### Data on crystals of space group P2/m that contain copper: volume per atom, bulk modulus and Young's modulus

This table collects calculated volume per atom, bulk modulus and Young's modulus for 8 crystals of space group P2/m that contain copper, obtained with PET-MAD-S 1.6 as implemented in UPET.

```
crystal     volume per atom (Å³)  bulk modulus (GPa)  Young's modulus (GPa)
CuAu3Si4                  16.800                 122                     79
AlCu2Ag3                  14.905                 103                     80
Al5Cu                     14.999                  94                    116
Cu2AuPdSn4                20.192                  83                     68
Cu3Au5Sn8                 21.306                  81                     67
CuAu3Sn4                  21.897                  81                     61
CuAu3Bi4                  24.681                  78                     52
CaCuAuSn2                 22.885                  68                     56
```

The Young's modulus ranges from 52 GPa for CuAu3Bi4 to 116 GPa for Al5Cu. In general, a larger volume per atom goes with a lower Young's modulus in this table, though not in every case. Compared with AlCu2Ag3, Al5Cu has the larger volume per atom (14.999 Å³ against 14.905 Å³), but its Young's modulus, 116 GPa, is higher than the 80 GPa of AlCu2Ag3. For AlCu2Ag3 and Al5Cu, the volume per atom is nearly identical (14.905 Å³, 14.999 Å³), while the Young's modulus is 80 GPa and 116 GPa respectively. The 4 crystals that contain tin have a mean Young's modulus of 63 GPa, while the others average 82 GPa.